Data set of volume per atom and density for crystals that contain copper

Here you will find calculated values of the volume per atom and density for 12 crystals that contain copper. The calculations were done with HSE06 in the unnamed code. The mean atomic mass in the table is not a result of the calculations. It follows directly from the chemical formula.

```
crystal     structure  volume per atom (Å³)  density (g/cm³)  mean atomic mass (u)
AlInCu2O4        P2/m                  11.8             5.86                 41.61
TaCu2          P6/mmm                  13.7            12.43                102.68
HfCuN2       I4_1/amd                  11.4             9.80                 67.51
TiAl2NiCu4       Pmmm                  12.9             6.65                 51.84
CdCu2SnSe4      I-42m                  24.8             5.64                 84.26
LaCuO2           R-3m                  18.1             5.38                 58.61
Cu2GeSe3         Imm2                  21.9             5.53                 72.77
Al2CuAsTe2      I-4m2                  26.0             4.77                 74.61
Cu2GeO3            Cm                  11.6             5.91                 41.29
Ni4CuSn2Sb     I4/mmm                  16.4             8.33                 82.19
Cu3SbS4         I-42m                  19.7             4.64                 55.08
GaCuSeS            Cc                  20.5             4.95                 61.08
```

The highest density in the table belongs to TaCu2, at 12.43 g/cm³. The lowest belongs to Cu3SbS4, at 4.64 g/cm³. In most cases, a crystal whose density is higher has a volume per atom that is smaller, although there are exceptions.

Compare TaCu2 with Cu2GeO3. Although TaCu2 has the higher density (12.43 g/cm³, against 5.91 g/cm³ for Cu2GeO3), its volume per atom of 13.7 Å³ is larger than the 11.6 Å³ of Cu2GeO3. In TaCu2 the atoms average 102.68 u, while in Cu2GeO3 they average 41.29 u. This difference in mass is why TaCu2 is the denser of the two, despite its larger volume per atom.

These results do not tell whether every crystal listed can actually be made. Some are known only from calculations.